Maximum zone-centre phonon frequency without LO shift, minimum optical phonon frequency, mean nearest-neighbour distance and formation energy of crystals that contain silver

Below are maximum zone-centre phonon frequency without LO shift, minimum optical phonon frequency, mean nearest-neighbour distance and formation energy for 11 crystals that contain silver. These are calculated values, obtained with PBE in GPAW 26.7.0.

| crystal | structure | max. phonon at Γ, no LO shift (cm⁻¹) | min. optical phonon at Γ (cm⁻¹) | mean nearest-neighbour distance (Å) | formation energy (eV/atom) |
|---|---|---|---|---|---|
| Ag3Ru | Cu3Au type | 179.11 | 112 | 2.874 | 0.56 |
| AgMo | Pmma | 194.58 | -111 | 2.688 | 0.50 |
| CoCu2Ag | P4/mmm | 234.63 | 89 | 2.566 | 0.18 |
| AgAsS2 | R-3m | 254.71 | -38 | 2.648 | -0.04 |
| AgSbS2 | R3m | 303.38 | 20 | 2.582 | -0.14 |
| Ag2SnAs2S6 | P-3 | 360.18 | 46 | 2.369 | -0.16 |
| LiAg2Ge | Heusler | 302.83 | 88 | 2.786 | -0.17 |
| CeCuAgGe2 | I-4m2 | 252.01 | 44 | 2.664 | -0.42 |
| K2AgSb | Cmcm | 183.52 | 54 | 3.158 | -0.42 |
| NaAgTe | P4/nmm | 135.70 | 31 | 3.027 | -0.55 |
| Ca3Ag3AsP2 | P-6 | 242.00 | 69 | 2.785 | -0.78 |

Where the mean nearest-neighbour distance is larger, the maximum zone-centre phonon frequency without LO shift is mostly lower. LiAg2Ge and CoCu2Ag go against this tendency. LiAg2Ge has the larger mean nearest-neighbour distance of the two (2.786 Å against 2.566 Å). Yet its maximum zone-centre phonon frequency without LO shift is higher: 302.83 cm⁻¹ against 234.63 cm⁻¹. Of all crystals listed, K2AgSb has the largest mean nearest-neighbour distance (3.158 Å) and Ag2SnAs2S6 the smallest (2.369 Å).

The table lists phonon frequencies. A negative entry marks an imaginary frequency. Such a frequency shows that the structure is not stable in this form.